# Table of elastic constant C11 and transverse speed of sound for crystals that contain germanium

The table below lists elastic constant C11 and transverse speed of sound for 9 crystals that contain germanium. These are calculated values, obtained with PET-OMAD-S using UPET 0.3.1.

```
crystal     structure  C11 (GPa)  transverse speed of sound (km/s)
ZnBeGeSnP4        I-4        117                              3.33
Si6GeC7           R3m        456                              6.81
GeSn             P3m1         80                              2.03
MgGeO3            R-3        348                              4.40
GeSnTe2        P4/mmm         81                              1.98
Si5Ge3Sn2         R3m        106                              2.64
GePb5C4           R3m        112                              1.61
SiGe7            P3m1        128                              2.90
Cu2GeSnP4         I-4         97                              2.07
```

The transverse speed of sound is highest for Si6GeC7, with 6.81 km/s, and lowest for GePb5C4, with 1.61 km/s. On the whole, the transverse speed of sound rises along with the elastic constant C11: where the elastic constant C11 is higher, the transverse speed of sound is usually higher too. GePb5C4 goes against this. Its elastic constant C11 is higher than that of GeSn (112 GPa against 80 GPa), yet its transverse speed of sound is lower (1.61 km/s against 2.03 km/s).